**Mean nearest-neighbour distance, surface energy and density of states near the Fermi level of films that contain tungsten, calculated**

The table gives mean nearest-neighbour distance, surface energy and density of states near the Fermi level of 6 films that contain tungsten. These are calculated values, obtained with rev-vdW-DF2 in CP2K 2026.2.

```
crystal      crystal structure    film  mean nearest-neighbour distance (Å)  surface energy (J/m²)  DOS within 0.2 eV of the Fermi level (states/eV per atom)
WMo(010)                  Cmmm   8.9 Å                               2.6769                  3.338                                                      0.833
WMo2(001)                 Fmmm   6.7 Å                               2.6735                  3.188                                                      0.986
NbW2(10-10)          CdI2 type  11.7 Å                               2.6579                  3.632                                                      0.655
WSi2(001)               I4/mmm   7.8 Å                               2.5724                  2.625                                                      0.617
WSiGe(110)                I4mm   9.2 Å                               2.5567                  2.157                                                      0.617
WP2(100)                  C2/m   7.4 Å                               2.4383                  1.851                                                      0.567
```

Crystals with a larger mean nearest-neighbour distance mostly have a higher density of states near the Fermi level as well. WMo(010) and WMo2(001) do not fit. With 2.6769 Å against 2.6735 Å, WMo(010) has the larger mean nearest-neighbour distance. Its density of states near the Fermi level, 0.833 states/eV per atom, is nonetheless lower than that of WMo2(001), 0.986 states/eV per atom. The density of states near the Fermi level of WMo2(001) is the highest in the set (0.986 states/eV per atom). The density of states near the Fermi level of WP2(100) is the lowest (0.567 states/eV per atom).